Using MACE-MPA-0 as implemented in MACE 0.3.16, the surface energy and mean nearest-neighbour distance were computed for 19 films with (11-20) faces. The table summarizes these values.

```
crystal,crystal structure,film,surface energy (J/m²),mean nearest-neighbour distance (Å)
ThLuAl6(11-20),P-6m2,9.4 Å,1.128,2.831
Ga4InAs2P3(11-20),R3m,7.9 Å,0.576,2.391
PdTe(11-20),NiAs type,4.2 Å,0.334,2.677
Na6BiSb(11-20),P-6m2,10.9 Å,0.301,3.124
IrRu(11-20),WC type,6.8 Å,3.118,2.628
ZnSiN2(11-20),P3m1,7.6 Å,1.007,1.775
FeCo(11-20),R-3m,5.1 Å,2.274,2.438
NaBiS2(11-20),R-3m,4.0 Å,0.268,2.592
CdPbTeS(11-20),R3m,8.4 Å,0.105,2.697
TiNbC2(11-20),R-3m,7.7 Å,2.958,2.119
ZnCuTeS(11-20),R3m,5.7 Å,0.345,2.346
FeCo2Ni4(11-20),R-3m,3.7 Å,2.365,2.369
AlCo(11-20),WC type,5.4 Å,1.849,2.349
CoPd(11-20),R-3m,4.0 Å,1.762,2.481
NbSi3C4(11-20),P3m1,7.8 Å,2.134,1.883
TiAlBi2O6(11-20),R-3,11.1 Å,0.366,1.957
Li2NbBiO6(11-20),R-3,5.3 Å,0.670,1.960
MgZn3Se2S2(11-20),P3m1,4.0 Å,0.253,2.340
MgZnCdO3(11-20),P3m1,9.3 Å,1.258,2.070
```

The values of surface energy span the interval between CdPbTeS(11-20), at 0.105 J/m², and IrRu(11-20), at 3.118 J/m². No clear connection between the mean nearest-neighbour distance and the surface energy can be seen among these crystals.